# Minimum direct gaps for crystals that contain tin

The table below gives the minimum direct gaps of 10 crystals that contain tin, which I calculated with optB88-vdW in SIESTA 5.4.2. Structural relaxation was done separately, with r2SCAN, before these runs. Unlike the other columns, the mean atomic mass is fixed by the formula.

```
crystal             minimum direct gap (eV)  mean atomic mass (u)
MgSnPb2Te4 (P2/m)                      0.54                 133.5
ZnCdSnO4 (Pmma)                        0.55                  51.5
KLaSn2O6 (I-42m)                       1.52                  51.1
KLaSn2O6 (P4/mmm)                      1.79                  51.1
SnO2 (P1)                              2.37                  50.2
ZrSnPb2O6 (P4mm)                       2.60                  72.0
Ba3HfSn2O9 (P-3m1)                     2.66                  64.8
Ba3TiSn2O9 (P-3m1)                     2.70                  56.1
Ba3ZrSn2O9 (P-3m1)                     2.82                  59.0
GaSnF5 (Immm)                          4.05                  40.5
```

Of all entries, GaSnF5 shows the largest minimum direct gap (4.05 eV) and MgSnPb2Te4 the smallest (0.54 eV). I see no clear relation between mean atomic mass and minimum direct gap in this table. I find no consistent direction in minimum direct gap as one element moves down its group: Ba3TiSn2O9 2.70 eV, Ba3ZrSn2O9 2.82 eV, Ba3HfSn2O9 2.66 eV.

Calculations of this kind do not show whether all of these crystals can be made, and some of them exist only on paper.